# Point defects in crystals that contain silicon compared by substitution energy, change in volume per atom, distance to the site's neighbours and maximum gap near the Fermi level

Below you'll find substitution energy, change in volume per atom, distance to the site's neighbours and maximum gap near the Fermi level for 12 point defects in crystals that contain silicon. These are calculated values (LDA, run in CP2K 2026.2).

```
crystal     crystal structure                      defect  substitution energy (eV)  change in volume (%)  mean distance to neighbours (Å)  max. gap near the Fermi level (eV)
Si4Ge3                   Imm2   B-doped, cell of 28 atoms                       0.9                -3.186                            2.062                                0.25
Si3Ge2                     Cm  As-doped, cell of 30 atoms                       0.5                 0.219                            2.433                                0.44
Si2Ge                    P3m1  Al-doped, cell of 24 atoms                       0.9                 1.133                            2.408                                0.38
CdSiP2                  I-42d  Zn-doped, cell of 32 atoms                       1.8                 0.657                            2.314                                1.29
Cu2HgSiSe4                I-4   B-doped, cell of 32 atoms                       1.2                -2.480                            2.088                                0.24
Si3Ge                    P2/m   B-doped, cell of 32 atoms                       0.8                -2.808                            2.065                                0.35
GeSiC2                  P-4m2  Bi-doped, cell of 32 atoms                       4.9                 2.952                            2.154                                1.44
Si7Ge6C                    R3  Al-doped, cell of 28 atoms                       0.7                 0.654                            2.400                                0.38
SiGe2                   I-4m2  Sn-doped, cell of 30 atoms                       0.3                 1.494                            2.544                                0.45
SiBi4Te7                P-3m1  Sb-doped, cell of 48 atoms                       0.2                -0.298                            3.095                                0.25
SiPCl                      Cc  Se-doped, cell of 30 atoms                       0.7                -3.546                            2.272                                0.27
Si7Ge                  P2_1/m  Ga-doped, cell of 32 atoms                       0.6                 0.427                            2.366                                0.25
```

There is a general tendency for the distance to the site's neighbours to be smaller where the substitution energy is higher, with some exceptions. A case that breaks the pattern is Zn-doped CdSiP2. Its substitution energy is higher than that of B-doped Si3Ge (1.8 eV vs. 0.8 eV), and still its distance to the site's neighbours is larger, 2.314 Å against 2.065 Å for B-doped Si3Ge.

Defect energies are for neutral defects, with atoms exchanged with the pure elements.